### Computed density and lattice parameter a for crystals of the Cu3Au type

I calculated the density and lattice parameter a of 8 crystals of the Cu3Au type with LDA, running VASP, and set out the values in the table below. The column of mean atomic masses stands apart from the others: its values follow from the composition alone.

| crystal | density (g/cm³) | mean atomic mass (u) | a (Å) |
|---|---|---|---|
| TiCo3 | 8.93 | 56.2 | 3.49 |
| AlCu3 | 7.78 | 54.4 | 3.59 |
| NbRu3 | 11.69 | 99.0 | 3.83 |
| Al3Cu | 4.18 | 36.1 | 3.86 |
| Li3Au | 6.24 | 54.4 | 3.87 |
| Ti3Cd | 6.42 | 64.0 | 4.05 |
| Ca3Mg | 1.82 | 36.1 | 5.09 |
| Rb3Cd | 3.03 | 92.2 | 5.87 |

No crystal in the table exceeds Rb3Cd in lattice parameter a (5.87 Å), and none falls below TiCo3 (3.49 Å). By and large, density and lattice parameter a run against each other in this table. A counterexample: Ti3Cd (density 6.42 g/cm³, lattice parameter a 4.05 Å) and Al3Cu (density 4.18 g/cm³, lattice parameter a 3.86 Å). The density of Ti3Cd is higher, yet its lattice parameter a is larger.